### Computed maximum zone-centre phonon frequency without LO shift, minimum optical phonon frequency and mean nearest-neighbour distance for crystals that contain selenium

We calculated the maximum zone-centre phonon frequency without LO shift, minimum optical phonon frequency and mean nearest-neighbour distance of 12 crystals that contain selenium with PBE+D3(BJ) in the unnamed plane-wave code. The table collects the results.

| crystal | structure | max. phonon at Γ, no LO shift (cm⁻¹) | min. optical phonon at Γ (cm⁻¹) | mean nearest-neighbour distance (Å) |
|---|---|---|---|---|
| Ga3SeS2 | C2/m | 353.43 | 62.24 | 2.37 |
| Sn2SeS3 | Cm | 318.89 | 64.96 | 2.61 |
| W2Mo2Se5S3 | P3m1 | 435.53 | 19.32 | 2.48 |
| Bi2SeS2 | P-3m1 | 215.43 | -63.16 | 2.69 |
| PtSnSe2S2 | C2/m | 316.05 | 80.58 | 2.49 |
| W2Se3S | P-3m1 | 412.57 | 18.25 | 2.49 |
| Ga3InSe4 | P2_1/m | 290.15 | 17.71 | 2.49 |
| Al8Te2Se3S3 | P3m1 | 464.17 | 15.65 | 2.46 |
| TiSnSe2S2 | Pm | 334.01 | 65.02 | 2.51 |
| Li2Ga2TeSe3 | P3m1 | 414.77 | -34.95 | 2.48 |
| TaSnSe4 | P-3m1 | 269.45 | 26.33 | 2.66 |
| ZrPtSe4 | P2/c | 258.54 | -55.48 | 2.57 |

In general, the maximum zone-centre phonon frequency without LO shift is lower for crystals whose mean nearest-neighbour distance is larger. W2Mo2Se5S3 runs against this tendency: its mean nearest-neighbour distance is larger than that of Ga3SeS2 (2.48 Å vs. 2.37 Å), but its maximum zone-centre phonon frequency without LO shift is higher (435.53 cm⁻¹ vs. 353.43 cm⁻¹). Among these crystals, Al8Te2Se3S3 has the highest maximum zone-centre phonon frequency without LO shift, at 464.17 cm⁻¹, and Bi2SeS2 the lowest maximum zone-centre phonon frequency without LO shift, at 215.43 cm⁻¹.

Imaginary frequencies are listed as negative values. Their presence shows that the structure is unstable in the given form.